The following table gives calculated density of states near the Fermi level, work function, surface energy and mean nearest-neighbour distance for 15 films with (010) faces. The calculations used PBE and were carried out in VASP 6.6.1.

```
crystal       crystal structure    film  DOS within 0.2 eV of the Fermi level (states/eV per atom)  work function (eV)  surface energy (J/m²)  mean nearest-neighbour distance (Å)
BaSb2(010)                 C2/m   7.7 Å                                                        0.6               3.279                  0.305                                3.132
TiNbO4(010)                Cmmm  13.7 Å                                                        0.6               4.423                  0.413                                1.961
HfVO4(010)                 Cmmm   6.7 Å                                                        0.3               5.123                  0.436                                1.918
NiSb2(010)                 Pnnm   6.4 Å                                                        0.9               4.363                  0.842                                2.517
TiPdSi2(010)             P2_1/m   3.5 Å                                                        0.7               4.551                  1.328                                2.457
CoAuSi2(010)             Pmc2_1  18.1 Å                                                        0.5               4.355                  1.350                                2.332
LaNiC2(010)                Amm2   9.1 Å                                                        0.5               3.380                  1.524                                1.834
YbZrSi2(010)               Amm2   6.1 Å                                                        0.8               3.685                  1.540                                2.639
CoCuSi2(010)             Pmn2_1  15.6 Å                                                        0.4               4.714                  1.689                                2.309
HfTiSi4(010)               Amm2   7.2 Å                                                        0.7               4.527                  1.916                                2.496
AlMo3(010)                 Immm   4.4 Å                                                        1.2               4.698                  2.335                                2.609
Nb2WMo2(010)               Fmm2   9.1 Å                                                        0.9               4.516                  2.631                                2.723
Ta2WMo2(010)                 Cm   4.5 Å                                                        1.3               4.529                  2.788                                2.596
TaW(010)                   Imma   4.6 Å                                                        1.2               4.534                  2.805                                2.650
TaWMo(010)                 Cmmm   6.8 Å                                                        1.1               4.697                  3.102                                2.752
```

Sorting by surface energy and by density of states near the Fermi level gives broadly similar orders, since crystals with a higher surface energy tend to have a higher density of states near the Fermi level. When CoCuSi2(010) and NiSb2(010) are compared, the tendency is reversed: CoCuSi2(010) has the higher surface energy, 1.689 J/m² against 0.842 J/m², yet its density of states near the Fermi level is lower, 0.4 states/eV per atom against 0.9 states/eV per atom. Of the crystals listed, TaWMo(010) has the highest surface energy (3.102 J/m²) and BaSb2(010) has the lowest surface energy (0.305 J/m²).